The table lists the transverse speed of sound and bulk modulus of 11 crystals of space group C2/m. All values were calculated with PET-OMat-S in UPET.

| crystal | transverse speed of sound (km/s) | bulk modulus (GPa) |
|---|---|---|
| Nb3V2N5 | 2.7 | 267.27 |
| FeCo6Pt7 | 2.5 | 136.69 |
| Sr2MnTeO6 | 2.9 | 118.59 |
| TaNb3C4 | 4.2 | 292.36 |
| Hf2TiVO8 | 3.8 | 211.98 |
| Mg6TeSe5 | 3.0 | 55.31 |
| Ti2Ta3C5 | 4.1 | 286.58 |
| Co2NiPtGe8 | 1.8 | 118.84 |
| TaMnO4 | 3.0 | 146.93 |
| GeSn4PbTe6 | 1.8 | 36.56 |
| Ta2NiSnO8 | 2.6 | 72.67 |

- As a tendency, the transverse speed of sound is higher in crystals whose bulk modulus is higher. This does not hold for every pair.
- FeCo6Pt7 and Mg6TeSe5 go against this tendency. The bulk modulus of FeCo6Pt7 is higher, 136.69 GPa against 55.31 GPa. Yet its transverse speed of sound is lower, 2.5 km/s against 3.0 km/s.
- The bulk modulus of TaNb3C4 is 292.36 GPa, the highest in the table. The bulk modulus of GeSn4PbTe6 is 36.56 GPa, the lowest.